## Values of ionisation energy, minimum direct gap and electron affinity in films that contain hydrogen

Below are calculated ionisation energy, minimum direct gap and electron affinity for 7 films that contain hydrogen. The values come from LDA calculations run in SIESTA. Before these calculations, all structures were relaxed with PBEsol.

<table>
<tr><th>crystal</th><th>crystal structure</th><th>film</th><th>ionisation energy (eV)</th><th>minimum direct gap (eV)</th><th>electron affinity (eV)</th></tr>
<tr><td>CsHF2(100)</td><td>I4/mcm</td><td>12.2 Å</td><td>7.616</td><td>6.416</td><td>1.200</td></tr>
<tr><td>NaBH4(001)</td><td>P4_2/nmc</td><td>14.5 Å</td><td>6.864</td><td>5.923</td><td>0.941</td></tr>
<tr><td>Mg3HF5(110)</td><td>–</td><td>10 Å, H at the surface</td><td>5.864</td><td>4.712</td><td>2.532</td></tr>
<tr><td>NaLi2H3(10-10)</td><td>P-3m1</td><td>10.5 Å</td><td>3.523</td><td>2.763</td><td>1.090</td></tr>
<tr><td>AlH3(100)</td><td>Pnnm</td><td>8.1 Å</td><td>5.462</td><td>2.708</td><td>3.201</td></tr>
<tr><td>K2PtH4(100)</td><td>I4/mmm</td><td>8.5 Å</td><td>4.980</td><td>2.604</td><td>2.468</td></tr>
<tr><td>Ge3H(111)</td><td>–</td><td>10 Å, H-capped, H at the surface</td><td>4.541</td><td>0.472</td><td>4.069</td></tr>
</table>

The minimum direct gap follows the ionisation energy in most cases: a higher ionisation energy, a larger minimum direct gap. K2PtH4(100) has a higher ionisation energy than NaLi2H3(10-10), 4.980 eV against 3.523 eV, but a smaller minimum direct gap, 2.604 eV against 2.763 eV. This runs against the trend. CsHF2(100) marks the upper end of the minimum direct gap range with 6.416 eV, and Ge3H(111) the lower end with 0.472 eV.